The table lists substitution energy, distance to the site's neighbours and change in volume per atom for 10 phosphorus-doped crystals. All values were calculated with PBEsol in GPAW.

| crystal | crystal structure | defect | substitution energy (eV) | mean distance to neighbours (Å) | change in volume (%) |
|---|---|---|---|---|---|
| CdS | rock salt | P-doped, cell of 32 atoms | 2.1 | 2.667 | 0.173 |
| GeSn | P3m1 | P-doped, cell of 24 atoms | 0.3 | 2.629 | 0.022 |
| Si3Sn | R3m | P-doped, cell of 28 atoms | 0.4 | 2.477 | -0.280 |
| Si2Ge5Sn | P3m1 | P-doped, cell of 32 atoms | 0.3 | 2.427 | -0.192 |
| SiGe7 | Cmm2 | P-doped, −1% biaxial strain in the (110) plane, cell of 32 atoms | 0.5 | 2.396 | 0.127 |
| Mn2SeS | R-3m | P-doped, cell of 28 atoms | 0.7 | 2.389 | -2.713 |
| Si4Ge3 | Imm2 | P-doped, cell of 28 atoms | 0.2 | 2.341 | -0.706 |
| TaNbC | P3m1 | P-doped, cell of 27 atoms | 1.4 | 2.327 | 2.837 |
| Si4Ge3C | P-43m | P-doped, cell of 32 atoms | -0.4 | 2.317 | -0.886 |
| LiRhB2 | P-6m2 | P-doped, cell of 24 atoms | 0.9 | 1.785 | 4.199 |

At the top for substitution energy stands P-doped CdS, with 2.1 eV. At the bottom stands P-doped Si4Ge3C, with -0.4 eV. Where the substitution energy is higher, the change in volume per atom is mostly larger too. P-doped Mn2SeS and P-doped GeSn go against this. P-doped Mn2SeS has the higher substitution energy (0.7 eV against 0.3 eV) but the smaller change in volume per atom (-2.713 % against 0.022 %). Split the table. The 5 crystals that contain germanium average 0.2 eV in substitution energy, the remaining ones 1.1 eV.